### Crystals that contain tungsten: maximum atomic spin moment and density of states near the Fermi level

We compute the maximum atomic spin moment and density of states near the Fermi level of 16 crystals that contain tungsten with WC, using FLEUR MaX-R8.1, and collect the results in the table. Before these calculations, we relax the crystal structures with PBEsol.

```
crystal    structure  max. spin moment of an atom (μB)  DOS within 0.2 eV of the Fermi level (states/eV per atom)
MnWB8           P2/m                               0.6                                                      0.147
Ba2CoWO6       Fm-3m                               2.6                                                      0.468
Zn2FeW        P4/mmm                               2.5                                                      0.485
CoNiW2Si2       R-3m                               0.9                                                      0.504
Al6WMo          C2/m                               0.3                                                      0.532
Fe7W           Im-3m                               2.4                                                      0.602
Cr2WMoN4        Pmm2                               0.8                                                      0.645
Co3Rh3W2        Amm2                               0.5                                                      0.720
CoW5            Cmmm                               1.3                                                      0.896
Co7W          P4/mmm                               1.9                                                      0.962
Co2WSi       Heusler                               0.4                                                      1.400
AlCo4W         F-43m                               0.0                                                      1.427
TaCo2Ru2W       Imm2                               0.3                                                      1.436
Co4WMo         F-43m                               0.2                                                      1.702
NbCo4W         F-43m                               0.0                                                      1.705
TiCo4W         F-43m                               0.0                                                      1.708
```

Crystals with a larger maximum atomic spin moment mostly have a lower density of states near the Fermi level. An exception is Fe7W, whose maximum atomic spin moment of 2.4 μB is larger than that of MnWB8 (0.6 μB), while its density of states near the Fermi level, 0.602 states/eV per atom, is higher than that of MnWB8, 0.147 states/eV per atom.